Exercise on crystals that contain titanium: density and basal-plane thermal expansion coefficient at 300 K

The table below lists the density and basal-plane thermal expansion coefficient at 300 K of 19 crystals that contain titanium, all calculated with PET-OMAD-S in UPET.

```
crystal   structure  density (g/cm³)  basal-plane thermal expansion coefficient at 300 K (×10⁻⁶/K)
TiAl          P-3m1              3.8                                                        -16.28
Hf3TiN4      P4/mmm             12.1                                                          8.17
TiO       NiAs type              5.7                                                         15.66
Ti2Sn      P6_3/mmc              6.7                                                         11.26
ZrTiN2         R-3m              6.6                                                          8.09
NaTiS2         R-3m              3.2                                                         17.47
Ti3Ga      P6_3/mmc              5.6                                                          2.60
TiNbC2       P4/mmm              6.5                                                          7.54
Hf2TiC2N      P-3m1             10.9                                                          6.23
TiTaCN       P4/mmm             10.4                                                          4.42
TiSiSe       P4/nmm              5.5                                                         11.75
TiTaN2        P-3m1             10.6                                                          7.56
TiTaC2         R-3m             10.1                                                          7.37
TiS         WC type              4.6                                                          9.19
TiVC2        P4/mmm              5.5                                                         10.01
TiNbC2        P-6m2              5.5                                                          3.56
TiVC2         P-6m2              4.6                                                          5.06
TiMo2        I4/mmm              8.7                                                          4.85
TiSe        WC type              6.4                                                         11.68
```

For these crystals, the basal-plane thermal expansion coefficient at 300 K and the density appear to vary independently of each other. TiNbC2 (P4/mmm) (7.54 ×10⁻⁶/K) and TiTaN2 (7.56 ×10⁻⁶/K) are close in basal-plane thermal expansion coefficient at 300 K, yet they stand well apart in density, at 6.5 g/cm³ and 10.6 g/cm³. The basal-plane thermal expansion coefficient at 300 K ranges from -16.28 ×10⁻⁶/K for TiAl to 17.47 ×10⁻⁶/K for NaTiS2.